### Calculated mean nearest-neighbour distance and formation energy in crystals that contain titanium

The table lists mean nearest-neighbour distance and formation energy for 12 crystals that contain titanium. All values were calculated with r2SCAN in VASP 6.6.1.

| crystal | mean nearest-neighbour distance (Å) | formation energy (eV/atom) |
|---|---|---|
| Ba3TiSn2O9 (P4/mmm) | 2.19 | −2.81 |
| Ti2Nb3Si3 (P6_3/mcm) | 2.60 | −0.71 |
| Hf3Ti2TaN6 (C2/m) | 2.19 | −1.81 |
| Sr2TiCrO6 (Fm-3m) | 2.08 | −3.09 |
| LaTi2O6 (I-42m) | 2.01 | −3.19 |
| Ti2TaVSi4 (Pmmm) | 2.54 | −0.40 |
| TiSe2 (P2_1/c) | 2.52 | −1.11 |
| Ti2NbWSi4 (Pmm2) | 2.60 | −0.30 |
| Ti2SiN (R-3m) | 2.24 | −1.20 |
| SrTiO3 (R3m) | 2.09 | −3.50 |
| NaTi2O4 (Imm2) | 1.95 | −2.96 |
| CsLuTi2O6 (Amm2) | 2.00 | −3.14 |

Where the formation energy is higher, the mean nearest-neighbour distance is usually larger too. One exception is NaTi2O4. Its formation energy of −2.96 eV/atom exceeds the −3.50 eV/atom of SrTiO3. Its mean nearest-neighbour distance, 1.95 Å, is nevertheless smaller than the 2.09 Å of SrTiO3. At −0.30 eV/atom, Ti2NbWSi4 has the highest formation energy in the table. At the other end stands SrTiO3, with −3.50 eV/atom.